### Computed mean nearest-neighbour distance, maximum zone-centre phonon frequency without LO shift and lattice parameter c for crystals with the hcp structure

Here are mean nearest-neighbour distance, maximum zone-centre phonon frequency without LO shift and lattice parameter c of 9 crystals with the hcp structure. Every number comes from a CHGNet 0.3.0 calculation in the chgnet package.

```
crystal	mean nearest-neighbour distance (Å)	max. phonon at Γ, no LO shift (cm⁻¹)	c (Å)
Be	2.2511	527.0	3.6728
Ru	2.6698	99.0	4.3038
Re	2.7563	87.2	4.4737
Mg	3.1644	165.9	5.1331
Zr	3.2117	117.3	5.2510
Lu	3.4711	86.4	5.6503
Y	3.5951	110.6	5.8674
La	3.7645	52.8	6.1474
Sr	4.2646	86.9	6.9640
```

The order by lattice parameter c and the order by mean nearest-neighbour distance are identical for every entry. The largest mean nearest-neighbour distance in the table belongs to Sr (4.2646 Å), the smallest to Be (2.2511 Å).